# Volume per atom, lattice parameter c and density of crystals with the rutile structure from calculation

We calculate the volume per atom, lattice parameter c and density of 18 crystals with the rutile structure with PET-MAD-S 1.6, using UPET, and collect the results in the table below. Unlike the other columns, the mean atomic mass comes from the chemical formula, not from a calculation.

\begin{tabular}{lrrrr}
\hline
crystal & volume per atom (Å³) & c (Å) & mean atomic mass (u) & density (g/cm³) \\
\hline
CaCl2 & 28.6 & 4.1838 & 36.99 & 2.1 \\
CdCl2 & 25.5 & 3.9139 & 61.10 & 4.0 \\
IrSe2 & 20.5 & 3.9045 & 116.72 & 9.5 \\
Hg2B & 18.8 & 3.2982 & 137.33 & 12.2 \\
Mg2B & 17.9 & 3.1848 & 19.81 & 1.8 \\
IrS2 & 17.6 & 3.6941 & 85.45 & 8.1 \\
VS2 & 17.5 & 3.2032 & 38.35 & 3.6 \\
RuS2 & 17.4 & 3.5477 & 55.06 & 5.3 \\
Zr2N & 16.2 & 3.3044 & 65.48 & 6.7 \\
CaF2 & 15.9 & 3.5736 & 26.02 & 2.7 \\
CaH2 & 15.7 & 3.6718 & 14.03 & 1.5 \\
Ag2B & 15.4 & 3.5460 & 75.52 & 8.2 \\
CdF2 & 15.2 & 3.5217 & 50.14 & 5.5 \\
PbO2 & 14.2 & 3.3974 & 79.73 & 9.3 \\
WO2 & 11.0 & 2.6867 & 71.95 & 10.9 \\
IrO2 & 10.6 & 3.1730 & 74.74 & 11.7 \\
RhO2 & 10.4 & 3.0797 & 44.97 & 7.2 \\
VO2 & 9.6 & 2.7536 & 27.65 & 4.8 \\
\hline
\end{tabular}

The density is highest for Hg2B, at 12.2 g/cm³, and lowest for CaH2, at 1.5 g/cm³. You can see a tendency for the mean atomic mass to be higher where the density is higher. Compare WO2 and IrS2: the density is 10.9 g/cm³ for WO2 and 8.1 g/cm³ for IrS2, while the mean atomic mass is 71.95 u and 85.45 u. So WO2 has the higher density but a lower mean atomic mass. IrS2 has the heavier atoms but a lower density than WO2. The reason is the volume per atom, which is 17.6 Å³ for IrS2 and 11.0 Å³ for WO2. Take the series IrO2 11.7 g/cm³, IrS2 8.1 g/cm³, IrSe2 9.5 g/cm³: one element moves down its group, and the density shows no uniform rise or fall.